### Change in volume per atom, maximum atomic spin moment and distance to the site's neighbours of point defects in crystals that contain nitrogen

What follows are the calculated change in volume per atom, maximum atomic spin moment and distance to the site's neighbours of 10 point defects in crystals that contain nitrogen. The method was PBEsol, and the program was the unnamed code.

```
crystal   crystal structure                      defect  change in volume (%)  max. spin moment of an atom (μB)  mean distance to neighbours (Å)
Si3N4                P6_3/m   C-doped, cell of 28 atoms                   1.3                             0.356                            1.803
AlAsN2O                  Cc  Hg-doped, cell of 30 atoms                   2.4                             0.235                            2.187
VFe2N3                 P3m1  Mn-doped, cell of 24 atoms                  -1.0                             1.333                            1.850
Hf3N4                 I-43d  Cr-doped, cell of 28 atoms                  -0.9                             1.762                            2.272
GaN             zinc blende                    6.25% Cr                   0.2                             2.216                            1.932
ZrZnN2                 P3m1  Si-doped, cell of 36 atoms                   2.8                             0.240                            2.501
Nb5C2N3               P-6m2                      20% Ti                  -1.6                             0.180                            2.191
Si2GeN4                  Pm   C-doped, cell of 28 atoms                   1.3                             0.360                            1.823
SiGeSnN4                 Pm                     6.25% C                   1.4                             0.407                            1.913
Mn2Co2N                Cmmm   H-doped, cell of 25 atoms                  -1.1                             2.156                            1.873
```

Sorting the crystals by maximum atomic spin moment does not sort them by distance to the site's neighbours in any recognisable way. Si-doped ZrZnN2 has the largest distance to the site's neighbours in the table. The smallest belongs to C-doped Si3N4.